For 6 crystals of two elements, volume per atom and density were calculated with rVV10+SOC, using the unnamed code. The results are tabulated below. The mass column is derived from the formula alone.

| crystal | volume per atom (Å³) | density (g/cm³) | mean atomic mass (u) |
|---|---|---|---|
| PbSe (rock salt) | 30.218 | 7.86 | 143.1 |
| PbS (rock salt) | 27.278 | 7.28 | 119.6 |
| AlPt (CsCl type) | 15.013 | 12.28 | 111.0 |
| SiGe (P3m1) | 22.242 | 3.76 | 50.4 |
| AlCu (P4/mmm) | 13.555 | 5.55 | 45.3 |
| AlNi (CsCl type) | 12.171 | 5.84 | 42.8 |

Crystals with a higher mean atomic mass mostly have a larger volume per atom as well. AlPt and SiGe break the pattern. Mean atomic mass: 111.0 u for AlPt, 50.4 u for SiGe. Volume per atom: 15.013 Å³ for AlPt, 22.242 Å³ for SiGe, so the volume per atom of AlPt is smaller. The largest volume per atom in the table belongs to PbSe (30.218 Å³), the smallest to AlNi (12.171 Å³). The 3 crystals that contain aluminium have a mean volume per atom of 13.580 Å³. The others average 26.579 Å³.